The following table holds calculated mean nearest-neighbour distance and density of states near the Fermi level for 10 films with (001) faces. VASP 6.6.1 was used with r2SCAN for all of them.

| crystal | crystal structure | film | mean nearest-neighbour distance (Å) | DOS within 0.2 eV of the Fermi level (states/eV per atom) |
|---|---|---|---|---|
| PdF2(001) | rutile | 8.7 Å | 1.9997 | 0.72 |
| Mg4Ni3(001) | C2/m | 16.0 Å | 2.4649 | 0.60 |
| WP(001) | Pnma | 12.5 Å | 2.4499 | 0.49 |
| CoNiSi2(001) | P2_1 | 8.8 Å | 2.2899 | 0.48 |
| TaW3Si8(001) | C2/m | 7.9 Å | 2.5299 | 0.42 |
| LaC2(001) | I4/mmm | 16.3 Å | 1.7203 | 0.37 |
| Au8Pt(001) | I4/mmm | 4.1 Å | 2.8040 | 0.31 |
| CoPtSi2(001) | P2_1 | 14.1 Å | 2.3368 | 0.30 |
| TiTa2C3(001) | Immm | 14.0 Å | 2.1652 | 0.30 |
| Zr2Hf3C5(001) | – | 12 Å, Zr at the surface | 2.2875 | 0.13 |

No crystal in the table has a density of states near the Fermi level above that of PdF2(001), which is 0.72 states/eV per atom. No crystal has one below that of Zr2Hf3C5(001), which is 0.13 states/eV per atom. Compare the density of states near the Fermi level with the mean nearest-neighbour distance. No clear pattern appears. Group the crystals by whether they contain carbon. There are 3 that do, with a mean density of states near the Fermi level of 0.27 states/eV per atom. The others have a mean density of states near the Fermi level of 0.47 states/eV per atom.